**Films with (111) faces: calculated density of states near the Fermi level and work function**

Here we look at 11 films with (111) faces. Their density of states near the Fermi level and work function, as listed below, are results of calculations with PBE, performed in Quantum ESPRESSO. These calculations start from crystal structures that had been relaxed with PBEsol.

| crystal | crystal structure | film | DOS within 0.2 eV of the Fermi level (states/eV per atom) | work function (eV) |
|---|---|---|---|---|
| In2Cu3(111) | – | 10 Å, In at the surface | 0.292 | 3.123 |
| Cu3Au(111) | Cu3Au type | 8.6 Å | 0.303 | 4.900 |
| Cu(111) | – | 10 Å, Cu at the surface | 0.318 | 4.820 |
| Cu3Sb2(111) | – | 10 Å, Sb at the surface | 0.350 | 3.497 |
| Ni2Cu3(111) | – | 10 Å, Ni at the surface | 0.974 | 5.133 |
| TaRu3(111) | Cu3Au type | 8.9 Å | 1.032 | 4.725 |
| Fe3Ni2Mo3(111) | – | 8 Å, Mo at the surface | 1.126 | 5.179 |
| Ir(111) | fcc | 11.1 Å | 1.136 | 5.513 |
| Ni3Au2(111) | – | 10 Å, Au at the surface | 1.198 | 4.985 |
| Ni(111) | – | 10 Å, Ni at the surface | 1.709 | 5.091 |
| Pd(111) | fcc | 13.4 Å | 2.174 | 5.214 |

The work function ranges from 3.123 eV for In2Cu3(111) to 5.513 eV for Ir(111). In most cases, a crystal whose density of states near the Fermi level is higher also has a work function that is larger. The trend does not hold for Cu3Sb2(111) and Cu3Au(111). Although the density of states near the Fermi level of Cu3Sb2(111) is higher (0.350 states/eV per atom compared with 0.303 states/eV per atom), its work function of 3.497 eV is smaller than the 4.900 eV of Cu3Au(111).